Calculations with BLYP in SIESTA gave the maximum atomic spin moments of 9 crystals that contain copper, which are listed in the table. The geometries came from an earlier relaxation with PBEsol. No calculation was needed for the mean atomic mass, which followed from the formula.

| crystal | structure | mean atomic mass (u) | max. spin moment of an atom (μB) |
|---|---|---|---|
| TiCrCuTe4 | Ima2 | 96.26 | 3.10 |
| NiCu2Pt | Cm | 95.22 | 0.00 |
| TiCu2Au | P4/mmm | 92.98 | 0.42 |
| MnCuSb | I-4m2 | 80.08 | 3.87 |
| TiCrCuSe4 | Ima2 | 68.47 | 2.97 |
| NbMnCo3Cu3 | P-4m2 | 64.41 | 3.50 |
| NbVCo3Cu3 | P-4m2 | 63.91 | 1.12 |
| CoCuSO | Cm | 42.63 | 2.21 |
| Zn3CuO4 | P3m1 | 40.46 | 0.11 |

The mean atomic mass and the maximum atomic spin moment showed no evident connection across these crystals. Whether every crystal listed here can be synthesised was not established by the calculations. Some are known only as hypothetical structures.